## Calculated minimum direct gap and electron affinity of films that contain magnesium

We calculated the minimum direct gap and electron affinity for 9 films that contain magnesium with HSE06@PBE in GPAW. The results are given in the table. We took the crystal structures as previously relaxed with PBEsol.

| crystal | crystal structure | film | minimum direct gap (eV) | electron affinity (eV) |
|---|---|---|---|---|
| MgBeO2(11-20) | P3m1 | 7.5 Å | 5.039 | 1.6 |
| Mg3H2Cl4(100) | I4/mmm | 7.3 Å | 5.680 | 2.6 |
| Na2MgCl4(100) | Pbam | 6.9 Å | 5.308 | 2.7 |
| MgZn3S4(100) | Pmn2_1 | 9.6 Å | 3.943 | 3.0 |
| MgPbSeS(11-20) | R3m | 8.0 Å | 2.512 | 3.1 |
| MgZn2CdS4(11-20) | P3m1 | 5.9 Å | 3.623 | 3.2 |
| Mg2ZnS3(11-20) | P-3m1 | 7.3 Å | 2.663 | 3.3 |
| Mg2AsI(11-20) | P3m1 | 8.2 Å | 2.059 | 3.4 |
| MgZnHgTe3(11-20) | P3m1 | 9.0 Å | 2.197 | 3.6 |

- Crystals with a larger minimum direct gap mostly had a smaller electron affinity, though the tendency was not strict.
- One exception was Mg3H2Cl4(100). Its minimum direct gap of 5.680 eV was larger than the 5.039 eV of MgBeO2(11-20), but its electron affinity of 2.6 eV was larger than the 1.6 eV of MgBeO2(11-20).
- Reading down the column, we found the largest minimum direct gap for Mg3H2Cl4(100) (5.680 eV) and the smallest minimum direct gap for Mg2AsI(11-20) (2.059 eV).